# Results for crystals that contain gallium: minimum direct gap, formation energy and volume per atom

Listed here are minimum direct gap, formation energy and volume per atom for 11 crystals that contain gallium. The values were obtained from calculations with r2SCAN+D3(BJ) in VASP.

```
crystal      structure  minimum direct gap (eV)  formation energy (eV/atom)  volume per atom (Å³)
Ga4TeSe3          P3m1                      1.0                     -0.5896                  26.0
GaHgSeS          P-6m2                      0.2                     -0.2931                  26.6
GaTeCl            Pnnm                      2.7                     -0.8650                  28.8
Ga2Se5            C2/m                      1.8                     -0.4627                  24.8
AgGaS2             R3m                      1.2                     -0.5142                  18.7
GaB7P8            Pmm2                      0.8                      0.0769                  17.2
GaSbTeSe2          R3m                      0.7                     -0.2911                  26.4
ZnGa2S4           R-3m                      1.7                     -0.8636                  20.0
GaSb3Te2Se4         Cm                      0.6                     -0.2569                  28.0
Ga5InSe6            Cm                      1.3                     -0.6676                  25.3
GaInO3        P6_3/mmc                      2.5                     -2.0366                  11.5
```

Of the listed crystals, GaTeCl has the largest minimum direct gap, at 2.7 eV, and GaHgSeS the smallest, at 0.2 eV. Crystals with a higher formation energy mostly have a smaller minimum direct gap.

Not all crystals follow this pattern. For GaB7P8, the formation energy is 0.0769 eV/atom and thus higher than the -0.2931 eV/atom of GaHgSeS, while the minimum direct gap of GaB7P8 (0.8 eV) is larger than that of GaHgSeS (0.2 eV). The crystals GaTeCl and ZnGa2S4 have nearly the same formation energy (-0.8650 eV/atom and -0.8636 eV/atom) but clearly different values of minimum direct gap (2.7 eV and 1.7 eV). Averaged over the 6 crystals that contain selenium, the minimum direct gap is 0.9 eV. The remaining crystals average 1.8 eV.